The elastic constant C33, Young's modulus and longitudinal speed of sound of 21 crystals that contain tellurium were obtained from PBE calculations performed with VASP and are collected in the table.

```
crystal     structure  C33 (GPa)  Young's modulus (GPa)  longitudinal speed of sound (km/s)
TlBiTe2          R-3m         37                  43.02                                 2.6
Hg2TeS           R-3m         74                  36.46                                 2.8
NaAgTe         P4/nmm         45                  30.79                                 2.9
CdPb2Te3        P-3m1         59                  42.64                                 2.9
MgHg2Te2Se       P3m1         60                  33.88                                 2.9
Cd2HgTe2S        P3m1         67                  36.55                                 3.1
ZnCdTe2          P3m1         76                  42.61                                 3.3
MgZnCd2Te4        I-4         50                  39.14                                 3.4
SnPbTeS        P4/mmm        118                  66.01                                 3.5
Cd2TeSe        P4/mmm         90                  60.20                                 3.5
Zn4Te3Se          R3m         89                  60.27                                 3.8
Zn5Te3Se2       I-4m2         68                  61.32                                 3.9
YPbPTe         P4/mmm        138                  86.29                                 4.0
MgCd4TeS4       I-4m2         58                  44.48                                 4.0
Zn4Te2SeS        P3m1        102                  61.91                                 4.0
Zn5Te2SeS2      I-4m2         75                  67.54                                 4.3
Mg4TeSe3          R3m         72                  40.52                                 4.3
Zn5TeC2         P-62m        249                  81.53                                 4.4
Mg2TeS            R3m         75                  41.52                                 4.5
Mg3TeSeS         P3m1         76                  41.88                                 4.5
Ni2PtTeO6          R3        161                 126.93                                 5.2
```

Among the crystals listed, the Young's modulus is highest for Ni2PtTeO6, at 126.93 GPa, and lowest for NaAgTe, at 30.79 GPa. A higher Young's modulus is, in most cases, accompanied by a higher elastic constant C33. TlBiTe2 goes against this: its Young's modulus is higher than that of Hg2TeS (43.02 GPa against 36.46 GPa), yet its elastic constant C33 is lower (37 GPa against 74 GPa). For the 3 entries that contain mercury, the Young's modulus averages 35.63 GPa. The remaining entries average 57.70 GPa.